Table of refractive index, elastic constant C11 and lattice parameter a for crystals with the rock-salt structure

The values in the following table are refractive index, elastic constant C11 and lattice parameter a for 12 crystals with the rock-salt structure, all computed with PBE in VASP.

| crystal | long-wavelength refractive index | C11 (GPa) | a (Å) |
|---|---|---|---|
| TlCl | 2.0 | 37 | 6.5264 |
| CsF | 1.5 | 39 | 6.1167 |
| NaH | 1.8 | 45 | 4.8299 |
| KF | 1.4 | 60 | 5.4213 |
| BaS | 2.2 | 91 | 6.4559 |
| NaF | 1.4 | 94 | 4.6966 |
| LiF | 1.4 | 115 | 4.0592 |
| MgSe | 2.6 | 115 | 5.5045 |
| SrO | 2.0 | 163 | 5.2052 |
| CaO | 1.9 | 203 | 4.8392 |
| MgO | 1.8 | 275 | 4.2469 |
| GaN | 2.9 | 313 | 4.2733 |

There is a tendency for the elastic constant C11 to go down as the lattice parameter a goes up, with some exceptions. Compare MgSe and NaH: lattice parameter a 5.5045 Å and 4.8299 Å, elastic constant C11 115 GPa and 45 GPa. Here the crystal with the larger lattice parameter a has the higher elastic constant C11, against the trend.